**Calculated volume per atom, elastic constant C12 and minimum optical phonon frequency of crystals that contain cobalt**

Below are 8 crystals that contain cobalt with their volume per atom, elastic constant C12 and minimum optical phonon frequency, as calculated using UPET with PET-OMat-S.

| crystal | structure | volume per atom (Å³) | C12 (GPa) | min. optical phonon at Γ (cm⁻¹) |
|---|---|---|---|---|
| CoCu3Ag | I4mm | 12.866 | 81.9 | 81.8 |
| TiAl4Co | R-3m | 17.368 | 84.7 | 163.5 |
| GaCoAgAu | P4mm | 15.249 | 93.2 | 78.7 |
| Mg2CdCo3O6 | P3m1 | 10.394 | 102.2 | 68.1 |
| Mn3Co3Pt2 | P4mm | 13.160 | 117.1 | 90.3 |
| MgCoO3 | cubic perovskite | 10.047 | 132.3 | −228.9 |
| CoMo3 | P4/mmm | 14.650 | 139.3 | 92.9 |
| TiCoCuRu | P4mm | 13.004 | 140.6 | 145.1 |

The highest elastic constant C12 in the table belongs to TiCoCuRu (140.6 GPa), the lowest to CoCu3Ag (81.9 GPa). Elastic constant C12 and volume per atom do not appear to be related in any clear way here. Per the usual convention, the table gives imaginary phonon frequencies as negative numbers. Should any appear for a structure, that structure is unstable in the form listed.